The table lists work function and density of states near the Fermi level for 13 films that contain aluminium. I calculated every value with LDA, running Quantum ESPRESSO. Relaxation of the structures was done earlier, with PBEsol.

| crystal | crystal structure | film | work function (eV) | DOS within 0.2 eV of the Fermi level (states/eV per atom) |
|---|---|---|---|---|
| Zr3Hf3Al2(0001) | – | 10 Å, Hf at the surface | 4.4 | 1.5 |
| Mn2Al3B10(11-20) | – | 8 Å, Mn at the surface | 5.8 | 0.4 |
| Al2CoRu(110) | Heusler | 8.2 Å | 5.0 | 0.9 |
| Al2Pt3Ge(001) | – | 7 Å, Ge at the surface | 4.9 | 0.4 |
| Al2NiRu(110) | P4/mmm | 4.2 Å | 5.0 | 0.8 |
| Zr3Al(0001) | – | 10 Å, Zr at the surface | 4.2 | 1.5 |
| Hf3TaAl4(110) | – | 12 Å, Ta at the surface | 4.1 | 0.7 |
| AlB2(11-20) | P6/mmm | 10.5 Å | 4.9 | 0.2 |
| Al3NiCu(11-20) | P3m1 | 6.1 Å | 4.8 | 0.4 |
| AlCo2Ni(100) | I4/mmm | 7.0 Å | 4.9 | 1.3 |
| LaAl2Ge2(11-20) | P-3m1 | 6.4 Å | 3.9 | 0.3 |
| TiAl2(010) | – | 12 Å, Al at the surface | 4.5 | 0.5 |
| HfAl(110) | – | 12 Å, Hf at the surface | 3.5 | 0.9 |

Mn2Al3B10(11-20) has the largest work function in the table, at 5.8 eV, and HfAl(110) the smallest, at 3.5 eV. As far as this table goes, knowing the work function tells you little about the density of states near the Fermi level. A mean work function of 4.0 eV holds for the 3 crystals that contain hafnium, compared with 4.8 eV for the others.